# Calculated effective hole mass and volume per atom for crystals of space group P-43m

Each row gives effective hole mass and volume per atom for one of 7 crystals of space group P-43m. The numbers were calculated with HSE06, using VASP.

```
crystal   hole mass (mₑ)  volume per atom (Å³)
Ga3InSb4             0.1                  30.4
ZnPb3Te4             0.4                  42.7
Mn3BeSe4             0.4                  23.7
MnBe3Se4             0.4                  19.2
Zn3PbTe4             0.5                  33.4
GaB3N4               0.6                   7.1
Hg3PbSe4             1.3                  32.1
```

We see no clear pattern between effective hole mass and volume per atom in this set. The largest effective hole mass in the table belongs to Hg3PbSe4, at 1.3 mₑ. The smallest belongs to Ga3InSb4, at 0.1 mₑ. The 3 crystals that contain lead have a mean effective hole mass of 0.7 mₑ. The others average 0.4 mₑ.